Calculated density and volume per atom for crystals that contain indium

This page collects 10 crystals that contain indium together with their density and volume per atom, which we calculated with PET-MAD-S 1.6+D3(BJ) using UPET. The mean atomic mass is included for reference and is fixed by the formula, not by any calculation.

<table>
<tr><th>crystal</th><th>structure</th><th>density (g/cm³)</th><th>volume per atom (Å³)</th><th>mean atomic mass (u)</th></tr>
<tr><td>InBiSe3</td><td>R3m</td><td>6.97</td><td>26.73</td><td>112.14</td></tr>
<tr><td>GaInAs2</td><td>Cm</td><td>5.52</td><td>25.14</td><td>83.60</td></tr>
<tr><td>Ga5InSbAs5</td><td>P3m1</td><td>5.46</td><td>24.34</td><td>79.98</td></tr>
<tr><td>In2S3</td><td>R-3c</td><td>4.93</td><td>21.94</td><td>65.16</td></tr>
<tr><td>GaIn3N4</td><td>Pm</td><td>6.83</td><td>14.29</td><td>58.78</td></tr>
<tr><td>AlGa3In4N8</td><td>Pm</td><td>6.38</td><td>13.14</td><td>50.47</td></tr>
<tr><td>ScInN2</td><td>P-4m2</td><td>5.21</td><td>14.96</td><td>46.95</td></tr>
<tr><td>Ca3In2N4</td><td>C2/c</td><td>4.83</td><td>15.50</td><td>45.10</td></tr>
<tr><td>Sc2AlGaIn2N6</td><td>Pmm2</td><td>6.41</td><td>10.80</td><td>41.69</td></tr>
<tr><td>InB7N8</td><td>Cm</td><td>2.71</td><td>11.59</td><td>18.91</td></tr>
</table>

Looking at the volume per atom, the values span from 10.80 Å³ for Sc2AlGaIn2N6 to 26.73 Å³ for InBiSe3. The mean atomic mass and the volume per atom broadly move together here, with a higher mean atomic mass typically paired with a larger volume per atom. One exception to this is GaIn3N4, which has a higher mean atomic mass than Ca3In2N4 (58.78 u against 45.10 u), yet its volume per atom of 14.29 Å³ is smaller than the 15.50 Å³ of Ca3In2N4. Averaged over the 6 crystals that contain nitrogen, the volume per atom is 13.38 Å³, compared with 24.54 Å³ for the rest.

These results say nothing about whether every crystal listed here can be synthesised, and some are known only from calculations.